The table lists the elastic constant C12 and volume per atom of 16 crystals of four elements, calculated with MACE-MPA-0 in MACE 0.3.16.

| crystal | structure | C12 (GPa) | volume per atom (Å³) |
|---|---|---|---|
| Zr2HfNbN4 | R3m | 180 | 11.8 |
| Ta2Mo2CN3 | P3m1 | 249 | 10.7 |
| Ba3Zr2HfO9 | P4/mmm | 84 | 15.2 |
| BaAl2PbO6 | P4/mmm | 127 | 11.8 |
| Cs4TiSnI12 | R-3m | 5 | 47.5 |
| ScAl2InSe6 | R3 | 48 | 23.1 |
| CsSrI2Cl | P4/mmm | 4 | 48.2 |
| Mg4TeSe2S | I-42m | 40 | 27.7 |
| MgZr2N3Cl | P4/mmm | 73 | 13.9 |
| TaNbSiC | R3m | 139 | 14.3 |
| Pb4Te2SeS | P3m1 | 36 | 40.2 |
| MgInAu2Sn | P-6m2 | 51 | 23.4 |
| Mg4SiPbO8 | F-43m | 108 | 11.1 |
| Mg4SiGeO8 | F-43m | 101 | 10.1 |
| AlNiCuRh | F-43m | 164 | 12.7 |
| SnPbBi2O6 | R-3 | 81 | 17.1 |

In most cases, a crystal with a larger volume per atom has a lower elastic constant C12. The tendency does not hold for AlNiCuRh and Mg4SiGeO8: AlNiCuRh has the larger volume per atom, 12.7 Å³ against 10.1 Å³, but a higher elastic constant C12, 164 GPa against 101 GPa. Compare Ba3Zr2HfO9 and MgZr2N3Cl as well. The volume per atom of Ba3Zr2HfO9 (15.2 Å³) is larger than that of MgZr2N3Cl (13.9 Å³), while the elastic constant C12 of Ba3Zr2HfO9 is higher, with 84 GPa against 73 GPa. Ta2Mo2CN3 has the highest elastic constant C12 in the table, 249 GPa, and CsSrI2Cl the lowest, 4 GPa. For the 3 crystals that contain nitrogen, the elastic constant C12 averages 167 GPa. The other crystals average 76 GPa.